The following table lists 7 crystals that contain hafnium together with their band gap and effective electron mass, values that were obtained from PBEsol calculations carried out in Quantum ESPRESSO.

```
crystal    structure  band gap (eV)  electron mass (mₑ)
Sr2ZrHfO6       P4mm           3.46                 0.6
HfSiO4          Fmmm           4.39                 0.8
Zr2HfO6           C2           4.67                 0.6
HfSn3O8         C222           2.44                 0.3
Ba2Hf7S16        R-3           1.50                 1.7
CaHf2PbO6       Pmm2           3.26                 0.7
Na8HfO6          R-3           2.62                 0.4
```

The band gap offers little guidance as to the effective electron mass here, since the two show no clear connection across the table. Of all the crystals listed, Ba2Hf7S16 shows the largest effective electron mass (1.7 mₑ), while the smallest effective electron mass belongs to HfSn3O8 (0.3 mₑ).